# Density, formation energy and mean nearest-neighbour distance for a set of crystals of space group Cm that contain antimony

For 11 crystals of space group Cm that contain antimony, the table gives density, formation energy and mean nearest-neighbour distance. The values come from PBEsol calculations that I run in VASP 6.6.1. Unlike the other columns, the mean atomic mass follows directly from the formula.

| crystal | density (g/cm³) | mean atomic mass (u) | formation energy (eV/atom) | mean nearest-neighbour distance (Å) |
|---|---|---|---|---|
| Tl5BiSb4 | 7.6 | 171.79 | 0.186 | 2.8893 |
| GaIn4Sb4As | 5.7 | 109.10 | -0.098 | 2.6832 |
| In4Sb2AsP | 5.5 | 101.09 | -0.112 | 2.6457 |
| Ga2In2Sb3P | 5.5 | 95.67 | -0.095 | 2.5745 |
| Al2In4Sb3P3 | 4.8 | 80.95 | -0.143 | 2.5635 |
| GaIn4Sb2P3 | 5.2 | 86.54 | -0.128 | 2.5399 |
| GaIn4Sb4N | 6.0 | 103.00 | 0.026 | 2.4924 |
| Ga3In3Sb2AsP3 | 5.2 | 80.42 | -0.153 | 2.4819 |
| Al2B2SbAs3 | 4.6 | 52.76 | 0.060 | 2.2071 |
| B4Sb3P | 5.6 | 54.94 | 0.275 | 2.1098 |
| Al2B2SbN3 | 3.7 | 29.92 | -0.534 | 1.6848 |

The mean nearest-neighbour distance ranges from 1.6848 Å for Al2B2SbN3 up to 2.8893 Å for Tl5BiSb4. I see a tendency for the mean atomic mass to be higher in crystals whose mean nearest-neighbour distance is larger. Against this tendency, Ga2In2Sb3P has a larger mean nearest-neighbour distance than GaIn4Sb4N (2.5745 Å against 2.4924 Å) and yet a lower mean atomic mass (95.67 u against 103.00 u). These calculations do not show whether all of these crystals can be made, and some of them exist only on paper.